The table below lists the transverse speed of sound, minimum optical phonon frequency and elastic constant C13 of 13 crystals of four elements, all calculated with MACE-MPA-0 in MACE.

<table>
<tr><th>crystal</th><th>transverse speed of sound (km/s)</th><th>min. optical phonon at Γ (cm⁻¹)</th><th>C13 (GPa)</th></tr>
<tr><td>AlCdCoRu (P4mm)</td><td>2.543</td><td>115</td><td>115.27</td></tr>
<tr><td>TiTaSiC (R3m)</td><td>2.707</td><td>136</td><td>121.03</td></tr>
<tr><td>In4BiSbP2 (R3m)</td><td>1.596</td><td>25</td><td>33.21</td></tr>
<tr><td>KLi2PS4 (I-42m)</td><td>2.768</td><td>77</td><td>19.25</td></tr>
<tr><td>LiAgB2Se4 (I-4)</td><td>2.091</td><td>63</td><td>55.46</td></tr>
<tr><td>YScIn2N4 (R3m)</td><td>3.749</td><td>81</td><td>82.72</td></tr>
<tr><td>AlInSbN (P3m1)</td><td>2.006</td><td>69</td><td>48.49</td></tr>
<tr><td>Hf2CrCN2 (I4/mmm)</td><td>3.308</td><td>99</td><td>146.42</td></tr>
<tr><td>Ti4In2CO (P-3m1)</td><td>3.208</td><td>60</td><td>95.54</td></tr>
<tr><td>VCrWN3 (P3m1)</td><td>3.550</td><td>113</td><td>178.74</td></tr>
<tr><td>MnFeNi5Pd (P4/mmm)</td><td>3.247</td><td>130</td><td>141.06</td></tr>
<tr><td>TaAl5CuW (P4/mmm)</td><td>3.047</td><td>87</td><td>100.27</td></tr>
<tr><td>KAg2PS4 (I-42m)</td><td>1.786</td><td>21</td><td>28.19</td></tr>
</table>

The elastic constant C13 and the minimum optical phonon frequency tend to rise together: a higher elastic constant C13 mostly goes with a higher minimum optical phonon frequency. Compare Ti4In2CO with KLi2PS4. The elastic constant C13 is 95.54 GPa for Ti4In2CO and 19.25 GPa for KLi2PS4, so Ti4In2CO has the higher elastic constant C13, but its minimum optical phonon frequency is lower: 60 cm⁻¹ against 77 cm⁻¹. The mean elastic constant C13 is 26.88 GPa among the 3 crystals that contain phosphorus and 108.50 GPa among those that do not. The elastic constant C13 ranges from 19.25 GPa for KLi2PS4 up to 178.74 GPa for VCrWN3.